Computed values of the net spin moment per atom, degree of spin polarisation near the Fermi level and mean nearest-neighbour distance are given for 9 crystals of the CsCl type. We used r2SCAN within VASP.

\begin{tabular}{lrrr}
\hline
crystal & net moment per atom (μB) & degree of spin polarisation (\%) & mean nearest-neighbour distance (Å) \\
\hline
CoNi & 1.3 & 73.8 & 2.4245 \\
FeNi & 1.9 & 78.4 & 2.4592 \\
GaFe & 1.1 & 72.8 & 2.5436 \\
TiCo & 0.4 & 65.8 & 2.5878 \\
FeRh & 2.2 & 80.7 & 2.5914 \\
MnRh & 2.1 & 67.5 & 2.6194 \\
RuMo & 0.6 & 28.6 & 2.6904 \\
MnPt & 2.3 & 31.5 & 2.6959 \\
MnCd & 2.1 & 40.5 & 2.8725 \\
\hline
\end{tabular}

Among these crystals, the mean nearest-neighbour distance is largest for MnCd (2.8725 Å). It is smallest for CoNi (2.4245 Å). A larger mean nearest-neighbour distance usually goes with a lower degree of spin polarisation near the Fermi level in this set.

Compare FeRh with CoNi. The mean nearest-neighbour distance is larger for FeRh (2.5914 Å against 2.4245 Å). The degree of spin polarisation near the Fermi level is higher for FeRh (80.7 % against 73.8 %). The comparison of MnCd with RuMo gives another counterexample. For MnCd, the mean nearest-neighbour distance is 2.8725 Å, and for RuMo, it is 2.6904 Å. Despite the larger mean nearest-neighbour distance, MnCd has a degree of spin polarisation near the Fermi level of 40.5 %, which is higher than the 28.6 % of RuMo.